This table gives computed band gaps for 11 crystals with the zinc-blende structure. The calculations used AM05 as implemented in Elk 10.4.9. We used structures relaxed previously with PBEsol. The mean atomic mass follows from the composition. It is not an output of the calculations.

| crystal | band gap (eV) | mean atomic mass (u) |
|---|---|---|
| HgSe | 0.00 | 139.78 |
| HfC | 0.19 | 95.25 |
| InAs | 0.00 | 94.87 |
| AgCl | 1.19 | 71.66 |
| SnC | 0.87 | 65.36 |
| AlAs | 1.42 | 50.95 |
| SiGe | 0.54 | 50.36 |
| CuCl | 0.70 | 49.50 |
| BeSe | 2.55 | 43.99 |
| ZnO | 0.73 | 40.69 |
| BeS | 2.99 | 20.54 |

In most cases, the crystals with a larger band gap have a lower mean atomic mass. AgCl and SiGe form an exception. AgCl leads in band gap, with 1.19 eV against 0.54 eV. Its mean atomic mass is higher nonetheless, with 71.66 u against 50.36 u.